Listed below are 10 crystals that contain fluorine together with their band gaps, as obtained from calculations with WC in Quantum ESPRESSO. The geometries were not optimized with the present method. They had been relaxed with PBE in advance. No calculation is involved in the mean atomic mass, which is fixed by the chemical formula.

```
crystal,structure,band gap (eV),mean atomic mass (u)
Ca3MgF8,Pm-3m,6.286,25
Rb2CrHgF6,Fm-3m,0.000,54
MgPbF4,Pmn2_1,4.435,51
CaMgF4,P4/mmm,6.032,23
AgF,rock salt,0.000,63
PtF4,Fdd2,1.190,54
K2NaMoF6,Fm-3m,1.981,31
MgF2,fluorite,5.976,21
CaF2,fluorite,7.007,26
Cr2F5,C2/c,0.297,28
```

As a rule, though not without exceptions, a higher mean atomic mass is accompanied by a smaller band gap. A counterexample is provided by CaF2 and MgF2. The former has the higher mean atomic mass, 26 u as opposed to 21 u, but the larger band gap, 7.007 eV as opposed to 5.976 eV. For the rest of the table the mean band gap is 1.983 eV, whereas for the 3 crystals that contain calcium it is 6.442 eV.